Crystals of space group Amm2 that contain nitrogen compared by volume per atom and density

Using Quantum ESPRESSO 7.5 with LDA, we calculated the volume per atom and density of 8 crystals of space group Amm2 that contain nitrogen. Here are the numbers.

\begin{tabular}{lrr}
\hline
crystal & volume per atom (Å³) & density (g/cm³) \\
\hline
ScB3N4 & 7.83 & 3.54 \\
Ga3InAs2N2 & 17.05 & 6.11 \\
Nb4CN3 & 10.60 & 8.33 \\
TiTa2CN2 & 11.05 & 11.26 \\
Ta2VCN2 & 10.69 & 11.72 \\
Ta2NbCN2 & 11.24 & 12.18 \\
Ta2MoCN2 & 10.98 & 12.55 \\
Ta2WCN2 & 11.01 & 14.72 \\
\hline
\end{tabular}

The volume per atom is largest for Ga3InAs2N2 (17.05 Å³) and smallest for ScB3N4 (7.83 Å³). The volume per atom and the density appear unrelated in this table, at least in any clear way. The density of a crystal equals its mean atomic mass divided by its volume per atom, and a factor of 1.6605 converts u per Å³ into g/cm³.